## Densities of states near the Fermi level across crystals of space group I4/mmm

Below you'll find 15 crystals of space group I4/mmm with their densities of states near the Fermi level. These are calculated values. The method was PBE, run in FLEUR. Before these calculations, the structures were relaxed with PBEsol. Unlike the other columns, the mean atomic mass is fixed by the formula.

```
crystal   DOS within 0.2 eV of the Fermi level (states/eV per atom)  mean atomic mass (u)
ZrH2                                                          0.197                  31.1
Li3Pd                                                         0.289                  31.8
Al2SeO2                                                       0.138                  33.0
Al6CoNi2                                                      0.540                  37.6
ZrV2C3                                                        0.557                  38.2
MoSi2                                                         0.084                  50.7
CaFe2As2                                                      0.479                  60.3
LaCo2P2                                                       0.835                  63.7
Zr2TaC3                                                       0.238                  66.6
HfAl2                                                         0.442                  77.5
BaFe2As2                                                      0.616                  79.8
Nb4Ag                                                         1.097                  95.9
TaGa3                                                         0.195                  97.5
WGe2                                                          0.276                 109.7
Hg4CI4                                                        0.396                 146.9
```

There is no clear link between density of states near the Fermi level and mean atomic mass among these crystals.